Point defects in crystals that contain cadmium: defect formation energy, maximum shift of a host atom and outward shift of the neighbours

The table lists the defect formation energy, maximum shift of a host atom and outward shift of the neighbours of 17 point defects in crystals that contain cadmium. All values were calculated with MACE-MPA-0 in MACE.

```
crystal,crystal structure,defect,defect formation energy (eV),max. shift of a host atom (Å),mean outward shift of neighbours (Å)
Be3CdHgSe5,Imm2,"Se vacancy (site 5 of 5), cell of 49 atoms",1.5,0.8,0.645
MgCdSn2O6,R3,"Sn vacancy (site 2 of 2), cell of 39 atoms",10.2,0.3,0.228
Cd2HgSeS2,P3m1,"Hg-on-Se antisite, +1.6% biaxial strain in the (0001) plane, cell of 24 atoms",1.8,0.3,0.204
ZnCd3Se4,P-43m,"Cd-on-Zn antisite, cell of 32 atoms",0.2,0.2,0.169
Mg5CdO6,C2/m,"Mg vacancy (site 2 of 3), cell of 35 atoms",5.5,0.2,0.164
ZnCd3Te2Se2,P3m1,"Cd-on-Se antisite (next to 1 Cd and 3 Zn), cell of 32 atoms",2.5,0.2,0.131
MgZnCdO3,Imm2,"Cd vacancy, cell of 29 atoms",3.6,0.1,0.115
CdPbAs2,I-42d,"As vacancy, cell of 31 atoms",0.3,0.6,0.109
ZnCdO2,P-4m2,"Cd vacancy, −2.4% biaxial strain in the (001) plane, cell of 31 atoms",3.5,0.3,0.062
Zn2Cd3O5,R-3m,"O vacancy (site 2 of 3), cell of 29 atoms",3.6,0.1,0.008
CdSnO3,R-3,"O vacancy, cell of 29 atoms",3.7,0.3,-0.032
CdAu3,Cu3Au type,"Au vacancy, cell of 31 atoms",0.2,0.1,-0.058
Cr2CdSe4,spinel,"Cd vacancy, cell of 27 atoms",1.4,0.1,-0.063
Mg2Cd3O5,C2/m,"O vacancy (next to 2 Cd and 4 Mg), cell of 29 atoms",4.6,0.8,-0.104
Zn4CdO5,Cm,"O vacancy (site 4 of 5), cell of 29 atoms",4.3,0.2,-0.202
Cd2SeS,P3m1,"Cd vacancy (next to 1 S and 3 Se), cell of 35 atoms",2.2,0.3,-0.211
Cd3SeS2,P3m1,"Cd vacancy (next to 1 S and 3 Se), cell of 23 atoms",2.6,0.3,-0.218
```

Across these crystals, the outward shift of the neighbours and the maximum shift of a host atom varied without any clear relation to each other.